The table below lists the density and volume per atom of 6 crystals that contain aluminium, calculated with SevenNet-l3i5 in SevenNet. The mean atomic mass is derived from the formula alone and does not come from the calculations. These results do not indicate whether every crystal listed can be prepared, and some are purely hypothetical.

```
crystal             density (g/cm³)  volume per atom (Å³)  mean atomic mass (u)
Al2In2SbAsP2 (Pm)              4.24                26.539                 67.78
TiTaAl2 (P3m1)                 6.87                17.079                 70.70
KAlSiO4 (P6_3)                 2.50                14.991                 22.59
TaAlPb2O6 (P4/mmm)             9.48                12.589                 71.83
Al4TeSeS2 (Pm)                 2.95                26.613                 47.33
SrLiAl (P6_3/mmc)              2.37                28.346                 40.51
```

There is a general tendency for the mean atomic mass to be higher in crystals whose density is higher. KAlSiO4 and SrLiAl run against this tendency. KAlSiO4 has the higher density of the two (2.50 g/cm³ against 2.37 g/cm³), yet its mean atomic mass is lower (22.59 u against 40.51 u). Although the atoms of SrLiAl are heavier, it is the less dense of the two because they occupy more room: the volume per atom is 28.346 Å³ for SrLiAl against 14.991 Å³ for KAlSiO4.